Values for formation energies of 11 crystals that contain oxygen come from PBEsol calculations run in CP2K 2026.2. The mean atomic mass needs no calculation, just the formula.

```
crystal    structure  mean atomic mass (u)  formation energy (eV/atom)
InAgO           Cmme                 79.56                      -0.286
YAgSeO           R3m                 72.94                      -1.643
Li2AlFeO4     Pmn2_1                 20.09                      -2.171
Si3SnO8           C2                 27.58                      -2.360
Ba2HfPbO6     P4/mmm                 75.63                      -2.622
Li2TaNbO6       C2/m                 38.37                      -2.678
SrSc2NbO6        R32                 36.64                      -2.977
Zr2HfNbO8       R-3m                 48.49                      -3.255
ZrTiO4        P4/nbm                 33.85                      -3.308
La2MgHfO6         R3                 57.66                      -3.384
Y3TaO7        C222_1                 50.88                      -3.536
```

The formation energy ranges from -3.536 eV/atom for Y3TaO7 to -0.286 eV/atom for InAgO. In this set, the mean atomic mass shows no clear trend with the formation energy.